Computed density of states near the Fermi level and volume per atom of crystals that contain titanium

Here are 9 crystals that contain titanium with their density of states near the Fermi level and volume per atom. None of these numbers were measured. They come from TPSS calculations run in VASP.

```
crystal,structure,DOS within 0.2 eV of the Fermi level (states/eV per atom),volume per atom (Å³)
TiNbMoN3,Imm2,0.492,10.29
YTiO3,cubic perovskite,0.381,11.63
Sr2TiRuO6,P4/mmm,0.379,12.16
La2TiRuO6,P4/mmm,0.285,12.38
Li5TiAs2N,P4/mmm,0.143,13.86
TiRu,CsCl type,0.254,14.35
TiAu,CsCl type,1.043,17.19
Ti3AlGe,Pm-3m,0.913,19.94
TiGe,P6_3/mmc,0.280,20.89
```

There is no obvious pattern between the density of states near the Fermi level and the volume per atom in these data. By density of states near the Fermi level, La2TiRuO6 and TiGe are almost twins, at 0.285 states/eV per atom and 0.280 states/eV per atom. By volume per atom they are not. It is 12.38 Å³ for La2TiRuO6 and 20.89 Å³ for TiGe. TiAu has the highest density of states near the Fermi level in the table, at 1.043 states/eV per atom. Li5TiAs2N has the lowest, at 0.143 states/eV per atom.